# Density of states near the Fermi level, net spin moment per atom and formation energy for crystals that contain palladium

This table collects calculated density of states near the Fermi level, net spin moment per atom and formation energy for 13 crystals that contain palladium, obtained with PBEsol as implemented in SIESTA 5.4.2.

| crystal | structure | DOS within 0.2 eV of the Fermi level (states/eV per atom) | net moment per atom (μB) | formation energy (eV/atom) |
|---|---|---|---|---|
| Co2PdPt3Si3 | Amm2 | 0.717 | 0.2 | -0.48 |
| Fe2Pd3Pt3 | P4mm | 0.974 | 1.1 | -0.14 |
| MnFeNi3Pd3 | Amm2 | 0.672 | 1.2 | -0.09 |
| Fe2Co2Ni3Pd | Pmm2 | 0.731 | 1.4 | -0.04 |
| MnCo2Pd5 | Pm | 0.961 | 1.1 | 0.00 |
| Fe2Co3Pd3 | P-4m2 | 0.739 | 1.5 | 0.02 |
| FeCo2Pd4 | R-3m | 1.006 | 1.1 | 0.06 |
| Fe4Co5Pd | Cmmm | 0.924 | 1.9 | 0.06 |
| Co6NiPd | Pm | 1.101 | 1.4 | 0.06 |
| Co3Ni2Pd3 | Pmm2 | 1.225 | 1.0 | 0.07 |
| Co3Pd2 | C2/m | 0.937 | 1.2 | 0.09 |
| Fe2Pd | CdI2 type | 1.065 | 1.9 | 0.10 |
| Ni2Pd | P6_3/mmc | 1.987 | 0.6 | 0.19 |

Between net spin moment per atom and density of states near the Fermi level, the table shows no evident trend.